Log entry: maximum atomic spin moment and density of states near the Fermi level of crystals of four elements

The numbers in this table are calculated, not measured: maximum atomic spin moment and density of states near the Fermi level for 17 crystals of four elements, from r2SCAN runs in VASP 6.6.1. The crystal structures were relaxed beforehand with PBEsol.

| crystal | structure | max. spin moment of an atom (μB) | DOS within 0.2 eV of the Fermi level (states/eV per atom) |
|---|---|---|---|
| Sr2IrS2O2 | I4/mmm | 0.603 | 0.42 |
| Nb3Co3Si2Ge | P-6 | 0.651 | 0.60 |
| BaRu2Sb2S | P4/mmm | 0.868 | 0.63 |
| Al4CoNiIr2 | P4/mmm | 0.911 | 0.33 |
| HfRuPb2O6 | Fm-3m | 1.426 | 0.27 |
| Sr2ZrRuO6 | I4/m | 1.459 | 0.26 |
| Ti2Ta2Co5Ni | P4mm | 1.463 | 0.85 |
| La2NiSiO6 | P4/mmm | 1.489 | 0.12 |
| Cs2OsBr3Cl3 | Fmm2 | 1.549 | 0.31 |
| SrFePbBi | I4/mmm | 2.786 | 0.66 |
| CaFePb2O4 | Pmmm | 3.416 | 0.16 |
| MnFeCo3Pt3 | P4mm | 3.592 | 0.78 |
| MnFeNiPt | Cmmm | 3.634 | 0.74 |
| MgCrPBr | Pmm2 | 3.715 | 0.38 |
| MnFeNiPd | P4mm | 3.799 | 0.55 |
| Mn3CoNiPt | P4mm | 3.863 | 0.24 |
| Na2Mn2BiAs | P4mm | 3.971 | 0.44 |

We see no clear connection between density of states near the Fermi level and maximum atomic spin moment for these crystals. The density of states near the Fermi level of Ti2Ta2Co5Ni is highest in the table at 0.85 states/eV per atom, while that of La2NiSiO6 is lowest at 0.12 states/eV per atom. Splitting the table: the 5 crystals that contain oxygen average 0.25 states/eV per atom in density of states near the Fermi level, the rest 0.54 states/eV per atom.